Band gaps calculated for crystals of space group P-3m1 that contain arsenic

The 8 crystals of space group P-3m1 that contain arsenic in the table below were treated with HSE06 in VASP, and their calculated band gaps are listed. Structural relaxation had been performed separately, using PBEsol, before the properties were calculated. The column for mean atomic mass requires no calculation, since it is fixed by the formula of each crystal.

| crystal | mean atomic mass (u) | band gap (eV) |
|---|---|---|
| SrMn2As2 | 69 | 0.00 |
| SrCd2As2 | 92 | 1.01 |
| SrV2As2 | 68 | 0.00 |
| CaZn2As2 | 64 | 1.33 |
| CaBe2As2 | 42 | 1.29 |
| BaCaLi2As2 | 57 | 1.17 |
| BaCd2As2 | 102 | 1.10 |
| CaMg2As2 | 48 | 1.86 |

Broadly speaking, the band gap and the mean atomic mass move in opposite directions: where the former is larger, the latter is usually lower. BaCd2As2 and SrV2As2 depart from this pattern: with 1.10 eV against 0.00 eV, BaCd2As2 has the larger band gap, yet its mean atomic mass of 102 u is higher than the 68 u found for SrV2As2. Averaged over the 3 crystals that contain strontium, the band gap is 0.34 eV. For the other crystals the mean is 1.35 eV.